### Table: volume per atom, band gap and effective electron mass, crystals of space group P3m1

For each of 7 crystals of space group P3m1, the volume per atom, band gap and effective electron mass were calculated with PBE, using VASP 6.6.1, and are entered in the table.

\begin{tabular}{lrrr}
\hline
crystal & volume per atom (Å³) & band gap (eV) & electron mass (mₑ) \\
\hline
Zn5Hg3S8 & 22.555 & 0.491 & 0.089 \\
AlGa5As2P4 & 22.087 & 0.473 & 0.224 \\
MgZn5Sn2Te8 & 33.641 & 0.653 & 0.637 \\
CuScO2 & 11.973 & 1.268 & 0.480 \\
La3LuO6 & 15.643 & 3.825 & 1.711 \\
YInN2 & 17.151 & 0.584 & 0.123 \\
Na2AuBr2Cl & 25.525 & 1.193 & 0.345 \\
\hline
\end{tabular}

Range of band gap: from 0.473 eV for AlGa5As2P4 up to 3.825 eV for La3LuO6. There is a general tendency here for a larger band gap to go with a larger effective electron mass. Compare Zn5Hg3S8 with AlGa5As2P4: Zn5Hg3S8 has the larger band gap (0.491 eV against 0.473 eV) but the smaller effective electron mass (0.089 mₑ against 0.224 mₑ). PBE generally overestimates volumes a little. Densities are therefore slightly underestimated. Bear in mind that some of these crystals exist only on paper. Calculations like these do not show whether they can be made.